For 11 crystals with the zinc-blende structure, the table gives the elastic constant C11, lattice parameter a and density as we calculate them with MACE-MPA-0, using MACE.

| crystal | C11 (GPa) | a (Å) | density (g/cm³) |
|---|---|---|---|
| CdTe | 41.6 | 6.6536 | 5.41 |
| MgTe | 45.3 | 6.4887 | 3.69 |
| CuBr | 48.6 | 5.7466 | 5.02 |
| InSb | 52.4 | 6.6114 | 5.44 |
| ZnTe | 62.7 | 6.2051 | 5.37 |
| ZnSe | 78.5 | 5.7483 | 5.05 |
| TaGe | 81.4 | 5.7852 | 8.70 |
| InP | 92.9 | 5.9792 | 4.53 |
| GaP | 120.6 | 5.5075 | 4.00 |
| AlP | 131.0 | 5.4893 | 2.33 |
| BP | 213.5 | 4.5285 | 2.99 |

As a tendency, the table pairs a higher elastic constant C11 with a smaller lattice parameter a. The tendency does not hold for InP and CuBr. Although InP has the higher elastic constant C11 of the two, 92.9 GPa against 48.6 GPa, its lattice parameter a of 5.9792 Å is larger than the 5.7466 Å of CuBr. Of all entries, BP shows the highest elastic constant C11 (213.5 GPa) and CdTe the lowest elastic constant C11 (41.6 GPa). With one element moving down its group, the elastic constant C11 falls each time, as the series BP 213.5 GPa, AlP 131.0 GPa, GaP 120.6 GPa, InP 92.9 GPa shows. We split the table into the 4 crystals that contain phosphorus and the others. The mean elastic constant C11 is 139.5 GPa for the first group and 58.6 GPa for the second.